Here you find 12 tin-doped crystals with their change in volume per atom and distance to the site's neighbours, all calculated with r2SCAN+rVV10 using the unnamed code.

```json
[
  {"crystal": "ScTaPb2O6", "crystal structure": "Pmm2", "defect": "Sn-doped, cell of 40 atoms", "change in volume (%)": 0.1, "mean distance to neighbours (Å)": 2.54},
  {"crystal": "GaCuHg2Se4", "crystal structure": "I-4", "defect": "Sn-doped, cell of 40 atoms", "change in volume (%)": 1.9, "mean distance to neighbours (Å)": 2.63},
  {"crystal": "GaAs", "crystal structure": "zinc blende", "defect": "Sn-doped, cell of 32 atoms", "change in volume (%)": 2.6, "mean distance to neighbours (Å)": 2.63},
  {"crystal": "GeBiSb3Se7", "crystal structure": "P3m1", "defect": "Sn-doped, cell of 48 atoms", "change in volume (%)": -0.5, "mean distance to neighbours (Å)": 2.90},
  {"crystal": "AlBO3", "crystal structure": "R-3c", "defect": "Sn-doped, cell of 40 atoms", "change in volume (%)": 5.5, "mean distance to neighbours (Å)": 2.18},
  {"crystal": "InSe", "crystal structure": "P6_3/mmc", "defect": "Sn-doped, cell of 32 atoms", "change in volume (%)": 0.7, "mean distance to neighbours (Å)": 2.76},
  {"crystal": "GaIn3Se4", "crystal structure": "P3m1", "defect": "Sn-doped, cell of 32 atoms", "change in volume (%)": 1.8, "mean distance to neighbours (Å)": 2.75},
  {"crystal": "Al2Pt", "crystal structure": "antifluorite", "defect": "Sn-doped, cell of 48 atoms", "change in volume (%)": 1.6, "mean distance to neighbours (Å)": 2.77},
  {"crystal": "GeBi2Te4", "crystal structure": "R3m", "defect": "Sn-doped, −1.5% biaxial strain in the (0001) plane, cell of 28 atoms", "change in volume (%)": -0.6, "mean distance to neighbours (Å)": 3.15},
  {"crystal": "Li3TlTe3", "crystal structure": "Pm-3m", "defect": "Sn-doped, cell of 56 atoms", "change in volume (%)": -0.1, "mean distance to neighbours (Å)": 2.89},
  {"crystal": "WS2", "crystal structure": "P6_3/mmc", "defect": "Sn-doped, cell of 24 atoms", "change in volume (%)": 3.3, "mean distance to neighbours (Å)": 2.51},
  {"crystal": "SrCaSb", "crystal structure": "I4/mmm", "defect": "Sn-doped, cell of 30 atoms", "change in volume (%)": -0.1, "mean distance to neighbours (Å)": 3.38}
]
```

No crystal in the table has a distance to the site's neighbours above that of Sn-doped SrCaSb (3.38 Å) or below that of Sn-doped AlBO3 (2.18 Å). As a rule, where the distance to the site's neighbours is larger, the change in volume per atom is smaller. Among the exceptions I count Sn-doped GaIn3Se4 and Sn-doped ScTaPb2O6. Here the crystal with the larger distance to the site's neighbours, Sn-doped GaIn3Se4 (2.75 Å against 2.54 Å), has the larger change in volume per atom (1.8 % against 0.1 %). I find Sn-doped ScTaPb2O6 and Sn-doped WS2 nearly matched in distance to the site's neighbours (2.54 Å, 2.51 Å), while their change in volume per atom values (0.1 %, 3.3 %) are clearly different.